## Calculated transverse speed of sound, density of states near the Fermi level and longitudinal speed of sound for crystals that contain iridium

This entry collects transverse speed of sound, density of states near the Fermi level and longitudinal speed of sound of 8 crystals that contain iridium. We calculated everything with r2SCAN, using GPAW 26.7.0. Mean atomic mass is worked out from the formula, not computed in the runs.

<table>
<tr><th>crystal</th><th>mean atomic mass (u)</th><th>transverse speed of sound (km/s)</th><th>DOS within 0.2 eV of the Fermi level (states/eV per atom)</th><th>longitudinal speed of sound (km/s)</th></tr>
<tr><td>VIr (P4/mmm)</td><td>121.58</td><td>2.9</td><td>1.050</td><td>5.6</td></tr>
<tr><td>ZnIr (CsCl type)</td><td>128.80</td><td>2.4</td><td>0.831</td><td>4.7</td></tr>
<tr><td>HfIr (P4/mmm)</td><td>185.36</td><td>2.0</td><td>0.699</td><td>4.2</td></tr>
<tr><td>HfTaIr6 (Fm-3m)</td><td>189.09</td><td>3.1</td><td>0.485</td><td>5.3</td></tr>
<tr><td>Al2Ir (antifluorite)</td><td>82.06</td><td>2.3</td><td>0.404</td><td>5.1</td></tr>
<tr><td>NbIr3 (Cu3Au type)</td><td>167.39</td><td>3.4</td><td>0.347</td><td>5.8</td></tr>
<tr><td>TaIr3 (Cu3Au type)</td><td>189.40</td><td>3.2</td><td>0.320</td><td>5.5</td></tr>
<tr><td>AlIr (CsCl type)</td><td>109.60</td><td>2.8</td><td>0.265</td><td>5.4</td></tr>
</table>

The transverse speed of sound runs from 2.0 km/s for HfIr up to 3.4 km/s for NbIr3. Roughly speaking, longitudinal speed of sound follows transverse speed of sound: a higher transverse speed of sound mostly goes with a higher longitudinal speed of sound. Compare ZnIr with Al2Ir: transverse speed of sound is 2.4 km/s and 2.3 km/s, longitudinal speed of sound is 4.7 km/s and 5.1 km/s. So ZnIr has the higher transverse speed of sound but the lower longitudinal speed of sound.